### Calculated elastic constant C13 and volume per atom for crystals that contain strontium

Values of elastic constant C13 and volume per atom were calculated for 14 crystals that contain strontium using PBEsol in Quantum ESPRESSO and are tabulated here. The mean atomic mass is not a calculated result but follows directly from the formula.

| crystal | structure | mean atomic mass (u) | C13 (GPa) | volume per atom (Å³) |
|---|---|---|---|---|
| Sr2ZrTiO6 | P4/mmm | 41.0 | 87 | 12.934 |
| Sr2ScTaO6 | P4/mmm | 49.7 | 75 | 13.154 |
| Sr2TiO4 | I4/mmm | 41.0 | 83 | 13.387 |
| SrAuO2 | P4/mmm | 79.1 | 32 | 14.804 |
| SrFe2As2 | I4/mmm | 69.8 | 66 | 17.329 |
| BaSr2O3 | P-3m1 | 60.1 | 56 | 18.118 |
| SrZnO2 | R-3m | 46.2 | 52 | 18.424 |
| SrAg2Si2 | I4/mmm | 71.9 | 62 | 19.538 |
| SrGaSnH | P3m1 | 69.3 | 20 | 21.242 |
| SrAsH | R3m | 54.5 | 23 | 21.351 |
| SrCd2Si2 | I4/mmm | 73.7 | 49 | 21.890 |
| SrAl2Si2 | P-3m1 | 39.6 | 30 | 22.082 |
| Sr2SbF | P4/mmm | 79.0 | 14 | 28.542 |
| SrMgTe2 | R-3m | 91.8 | 29 | 30.636 |

- The largest and smallest values of elastic constant C13 are found for Sr2ZrTiO6 (87 GPa) and Sr2SbF (14 GPa) respectively.
- In general, a larger volume per atom goes with a lower elastic constant C13 in this table.
- The tendency does not hold for SrAg2Si2 and SrAuO2. Although SrAg2Si2 has a larger volume per atom (19.538 Å³ against 14.804 Å³), its elastic constant C13 is higher (62 GPa against 32 GPa).
- Splitting the table, the 6 crystals that contain oxygen give a mean elastic constant C13 of 64 GPa and the others a mean of 37 GPa.